**Net spin moments per atom of crystals of space group R-3m from calculation**

We calculate the net spin moments per atom of 8 crystals of space group R-3m with r2SCAN, using VASP, and collect the results in the table below. You start from structures that were already relaxed with PBE+U. Note the difference in origin: the calculations give the other values, while the formula gives the mean atomic mass.

| crystal | mean atomic mass (u) | net moment per atom (μB) |
|---|---|---|
| Cr2In6PtO8 | 65.65 | 0.35 |
| Cs2NiAgF6 | 54.64 | 0.10 |
| Ba2MnSeO6 | 50.46 | 0.00 |
| Mn3Co2SbO8 | 38.03 | 0.57 |
| Rb2ZrNi3F12 | 37.01 | 0.11 |
| Y4TiMn3O14 | 36.01 | 0.41 |
| SrNb2V2O11 | 34.46 | 0.00 |
| VAl2Co3O8 | 29.26 | 0.39 |

Knowing the net spin moment per atom of a crystal here tells you little about its mean atomic mass. Keep in mind that the calculations say nothing about whether each crystal can actually be made, and some exist only on paper.